### Computed mean nearest-neighbour distance, elastic constant C44, formation energy and elastic constant C11 across crystals of space group P-3m1

Collected below are 21 crystals of space group P-3m1 and their mean nearest-neighbour distance, elastic constant C44, formation energy and elastic constant C11, each value the result of a SevenNet-0 calculation in SevenNet.

| crystal | mean nearest-neighbour distance (Å) | C44 (GPa) | formation energy (eV/atom) | C11 (GPa) |
|---|---|---|---|---|
| Ce2TeS2 | 2.905 | 27.1 | -1.849 | 76 |
| CuPdSn2 | 2.688 | 30.5 | -0.285 | 100 |
| HfTaIn2Si2 | 2.801 | 0.1 | 0.161 | 112 |
| PdPtTe2 | 2.813 | 7.1 | -0.345 | 118 |
| Mg3SeO2 | 2.299 | 61.9 | -1.941 | 175 |
| ScGaAu2O4 | 2.073 | 17.5 | -1.711 | 187 |
| TaNb2P3 | 2.531 | 43.3 | -0.859 | 189 |
| Al6Co2Ni | 2.421 | 45.1 | -0.452 | 190 |
| Ba3Sc2HfO9 | 2.269 | 68.5 | -3.026 | 200 |
| Sc3C2I | 2.428 | 41.2 | -0.849 | 211 |
| LaSc2BiO6 | 2.151 | 63.9 | -2.933 | 212 |
| Sc3C2Br | 2.382 | 25.6 | -1.012 | 213 |
| LaLuSc2O6 | 2.123 | 72.0 | -3.548 | 227 |
| FeNi3Si2 | 2.341 | 31.6 | -0.459 | 230 |
| Y2O3 | 2.289 | 65.0 | -3.519 | 231 |
| Sc3C2Cl | 2.340 | 51.3 | -1.121 | 237 |
| BaSr2Nb3O9 | 2.217 | 85.4 | -2.795 | 261 |
| BaSr2Hf3O9 | 2.240 | 104.2 | -3.406 | 289 |
| Co2NiRu3 | 2.484 | 34.5 | 0.167 | 325 |
| Ti2InN3 | 2.175 | 108.1 | -0.987 | 371 |
| HfTi2N3 | 2.168 | 167.7 | -1.785 | 428 |

HfTi2N3 tops the list for elastic constant C44 with 167.7 GPa, while HfTaIn2Si2 comes last with 0.1 GPa. By and large, the higher the elastic constant C11, the higher the elastic constant C44. Co2NiRu3 and Ba3Sc2HfO9 go against this tendency. Co2NiRu3 has the higher elastic constant C11 (325 GPa against 200 GPa), yet its elastic constant C44 is lower than that of Ba3Sc2HfO9: 34.5 GPa compared with 68.5 GPa. Sc3C2Br and Mg3SeO2 break the pattern too: Sc3C2Br has the higher elastic constant C11 of the two (213 GPa against 175 GPa), yet its elastic constant C44 of 25.6 GPa is lower than the 61.9 GPa of Mg3SeO2. The 4 crystals that contain hafnium have a mean elastic constant C44 of 85.1 GPa, the others one of 47.7 GPa. The elastic constant C44 follows no single direction along Sc3C2Cl 51.3 GPa, Sc3C2Br 25.6 GPa, Sc3C2I 41.2 GPa, even though just one element moves down its group.